## Worked example: band gap, bulk modulus and mean nearest-neighbour distance of crystals that contain caesium

Using VASP with PBE, band gap, bulk modulus and mean nearest-neighbour distance were computed for 9 crystals that contain caesium, and these values make up the table below.

| crystal | structure | band gap (eV) | bulk modulus (GPa) | mean nearest-neighbour distance (Å) |
|---|---|---|---|---|
| CsLaNF | R3m | 1.50 | 48.70 | 2.68 |
| CsBi2 | cubic Laves | 0.00 | 27.60 | 3.67 |
| CsCaH3 | cubic perovskite | 3.15 | 23.45 | 2.50 |
| Cs2SnPbCl6 | P4/mmm | 1.46 | 22.54 | 3.06 |
| CsCaIBr2 | P4/mmm | 4.12 | 17.75 | 3.17 |
| CsK3Ag2Bi2 | Pm | 0.65 | 14.05 | 3.28 |
| CsZn2 | cubic Laves | 0.00 | 13.34 | 3.41 |
| Cs2LiLaI6 | Fm-3m | 3.01 | 12.41 | 3.29 |
| CsHg2 | cubic Laves | 0.00 | 10.14 | 3.65 |

As a rule, though not without exceptions, a larger mean nearest-neighbour distance goes with a smaller band gap in this table. CsCaIBr2 runs against this trend. Its mean nearest-neighbour distance is larger than that of CsLaNF (3.17 Å against 2.68 Å), yet its band gap is larger (4.12 eV against 1.50 eV). Similar mean nearest-neighbour distance does not guarantee similar band gap, as CsK3Ag2Bi2 (3.28 Å, 0.65 eV) and Cs2LiLaI6 (3.29 Å, 3.01 eV) show.